Below are the mean nearest-neighbour distance and surface energy of 20 films that contain oxygen. They were calculated with UPET, using PET-OMat-S.

| crystal | crystal structure | film | mean nearest-neighbour distance (Å) | surface energy (J/m²) |
|---|---|---|---|---|
| Sr2CuBr2O2(100) | I4/mmm | 10.0 Å | 2.4070 | 0.843 |
| LaLuO3(001) | Pnma | 5.8 Å | 2.1774 | 1.125 |
| BaSn2PbO6(100) | I-42m | 8.8 Å | 2.1545 | 0.912 |
| Mg4CdO5(010) | Immm | 4.4 Å | 2.1461 | 0.685 |
| Sr2ZrSnO6(100) | P4/mbm | 5.8 Å | 2.1062 | 0.861 |
| Ag2O(111) | Pn-3m | 8.1 Å | 2.0809 | 0.472 |
| GaInO3(0001) | R-3 | 19.1 Å | 2.0120 | 1.014 |
| LuCrO3(100) | Pnma | 11.0 Å | 2.0113 | 1.592 |
| WSnO4(100) | Cmmm | 6.8 Å | 2.0033 | 1.304 |
| IrWO4(100) | Cmmm | 13.1 Å | 1.9928 | 1.561 |
| Hf3WO8(100) | Cmmm | 6.8 Å | 1.9910 | 0.961 |
| KIO4(001) | I4_1/a | 6.5 Å | 1.9774 | 0.142 |
| LiNbO3(0001) | R-3 | 18.9 Å | 1.9503 | 0.227 |
| TiNbO4(100) | Cmmm | 9.9 Å | 1.9442 | 0.778 |
| TiRuO4(010) | Cmmm | 13.2 Å | 1.9250 | 0.493 |
| TiO2(110) | rutile | 16.2 Å | 1.9071 | 0.531 |
| TiVO4(100) | I-4m2 | 5.7 Å | 1.8633 | 0.616 |
| ZrGeO4(001) | I4_1/a | 7.9 Å | 1.8508 | 0.842 |
| Y2Si2O7(110) | C2/m | 5.4 Å | 1.7463 | 1.010 |
| LiAlO2(001) | P4_12_12 | 6.3 Å | 1.7462 | 1.550 |

LuCrO3(100) had the highest surface energy in the table (1.592 J/m²), and KIO4(001) had the lowest surface energy (0.142 J/m²). No clear relation between surface energy and mean nearest-neighbour distance was seen in this table. Averaged over the 3 crystals that contain tungsten, the surface energy was 1.275 J/m². For the remaining crystals the mean was 0.805 J/m².